We used UPET with PET-OMat-S to calculate the substitution energy and distance to the site's neighbours of 10 cadmium-doped crystals. The table shows what came out.

| crystal | crystal structure | defect | substitution energy (eV) | mean distance to neighbours (Å) |
|---|---|---|---|---|
| ScSbO4 | I-4 | Cd-doped, cell of 48 atoms | 7.38 | 2.18 |
| ScAlMgO4 | R3m | Cd-doped, cell of 28 atoms | 6.87 | 2.15 |
| ScAl2GaN4 | Pm | Cd-doped, cell of 32 atoms | 3.20 | 2.22 |
| GaCo | CsCl type | Cd-doped, cell of 32 atoms | 1.44 | 2.60 |
| Ga5InP6 | P3m1 | Cd-doped, cell of 36 atoms | 1.12 | 2.54 |
| GaIn2AsP2 | P3m1 | Cd-doped, cell of 36 atoms | 0.70 | 2.57 |
| AlIn2As2P | P3m1 | Cd-doped, cell of 24 atoms | 0.66 | 2.60 |
| Al3Cu | P-3m1 | Cd-doped, cell of 36 atoms | 0.59 | 2.87 |
| Ga3In5Ir4 | P-43m | Cd-doped, cell of 24 atoms | 0.57 | 2.81 |
| Al3Ga3Sb4As2 | Cm | Cd-doped, cell of 24 atoms | 0.53 | 2.74 |

Cd-doped ScSbO4 comes out with the highest substitution energy in the table, 7.38 eV, while Cd-doped Al3Ga3Sb4As2 has the lowest, 0.53 eV. In general, the distance to the site's neighbours goes down as the substitution energy goes up, although not in every case. This does not hold for Cd-doped Al3Cu and Cd-doped Al3Ga3Sb4As2, though: the substitution energy of Cd-doped Al3Cu is higher (0.59 eV compared with 0.53 eV), yet its distance to the site's neighbours is larger than that of Cd-doped Al3Ga3Sb4As2 (2.87 Å compared with 2.74 Å). All defects here are neutral. Their energies are given for atoms exchanged with the pure elements.